VASP 6.6.1 calculations with PBE provided the elastic constant C44 and mean nearest-neighbour distance of the 16 crystals of space group Pm-3m in the table. The mean atomic mass is not a result of the calculations. It follows from the chemical formula.

| crystal | C44 (GPa) | mean nearest-neighbour distance (Å) | mean atomic mass (u) |
|---|---|---|---|
| Sc3TiN4 | 173 | 2.2215 | 30 |
| Nb4CN3 | 110 | 2.2174 | 53 |
| Mn3GaC | 94 | 2.0623 | 49 |
| Zr3InN4 | 84 | 2.3221 | 56 |
| Sc3GaC | 79 | 2.4272 | 43 |
| Fe3PdN | 76 | 2.0889 | 58 |
| CeB6 | 72 | 1.8333 | 29 |
| PdCu3N | 50 | 2.1057 | 62 |
| Ca3GeN | 42 | 2.6115 | 41 |
| ZnNi3C | 37 | 2.0431 | 51 |
| MgZn3Se4 | 34 | 2.7037 | 67 |
| Ca3PbF8 | 25 | 2.4263 | 40 |
| Sn4Se3S | 18 | 3.0065 | 93 |
| Ca3GeS | 17 | 2.8484 | 45 |
| Ca3GeP | 16 | 2.9176 | 45 |
| Ca3GeAs | 12 | 2.9797 | 54 |

Sc3TiN4 has the highest elastic constant C44 in the table, 173 GPa. The lowest value, 12 GPa, belongs to Ca3GeAs. Where the elastic constant C44 is higher, the mean nearest-neighbour distance is mostly smaller. Sc3TiN4 departs from this tendency: its elastic constant C44 is higher than that of CeB6 (173 GPa against 72 GPa), yet its mean nearest-neighbour distance is larger (2.2215 Å against 1.8333 Å). The tendency is also not followed by Zr3InN4 relative to ZnNi3C: with a higher elastic constant C44 (84 GPa as opposed to 37 GPa), Zr3InN4 has a larger mean nearest-neighbour distance (2.3221 Å as opposed to 2.0431 Å). The elastic constant C44 decreases at every step of the series Ca3GeN 42 GPa, Ca3GeP 16 GPa, Ca3GeAs 12 GPa, where a single element moves down its group.